**Point defects in crystals that contain selenium: distance to the site's neighbours and change in volume per atom**

Here 19 point defects in crystals that contain selenium are compared by their distance to the site's neighbours and change in volume per atom, each value calculated with r2SCAN+rVV10 as implemented in the unnamed code.

| crystal | crystal structure | defect | mean distance to neighbours (Å) | change in volume (%) |
|---|---|---|---|---|
| GaCuSe2 | I-42d | 25% Tl | 2.65 | 4.2 |
| Na2LiCuSe2 | P-6m2 | 12.5% Cl | 2.41 | 3.8 |
| WMoTe2Se2 | P3m1 | 16.7% Sb | 2.77 | 3.0 |
| Zn4SeS3 | R3m | Hg-doped, cell of 32 atoms | 2.51 | 1.8 |
| Mg2ZnSe2S | Cmc2_1 | Cd-doped, cell of 48 atoms | 2.57 | 1.0 |
| Al4CdP4Se | R3m | Sb-doped, cell of 40 atoms | 2.69 | 0.9 |
| Hf3WSe8 | Pmm2 | Bi-doped, cell of 24 atoms | 3.17 | 0.5 |
| Ga2In2Se3S | P3m1 | Ge-doped, +1% biaxial strain in the (0001) plane, cell of 32 atoms | 2.59 | 0.0 |
| InCuSe2 | I-42d | Ni-doped, cell of 32 atoms | 2.35 | -0.2 |
| W2Se3S | Cm | 8.33% Nb | 2.55 | -0.3 |
| TiSnSe | P3m1 | 11.1% In | 3.24 | -0.4 |
| GaSe | P-6m2 | Au-doped, cell of 32 atoms | 2.49 | -0.6 |
| SnPb3Te3Se | P4/mmm | In-doped, cell of 32 atoms | 3.15 | -0.8 |
| WMoSe4 | P-6m2 | Cl-doped, cell of 24 atoms | 2.51 | -1.0 |
| InSe | P6_3/mmc | Ir-doped, cell of 32 atoms | 2.44 | -1.4 |
| SnSe2 | CdI2 type | Ge-doped, cell of 27 atoms | 2.57 | -1.9 |
| PtSe2 | CdI2 type | Na-doped, cell of 54 atoms | 2.75 | -1.9 |
| HfSe2 | CdI2 type | 11.1% Ru | 2.57 | -2.3 |
| Se | P3_121 | 11.1% Cu | 2.40 | -11.8 |

Comparing change in volume per atom with distance to the site's neighbours row by row, no consistent pattern appears. The 3 crystals that contain tin have a mean distance to the site's neighbours of 2.99 Å. The others average 2.59 Å.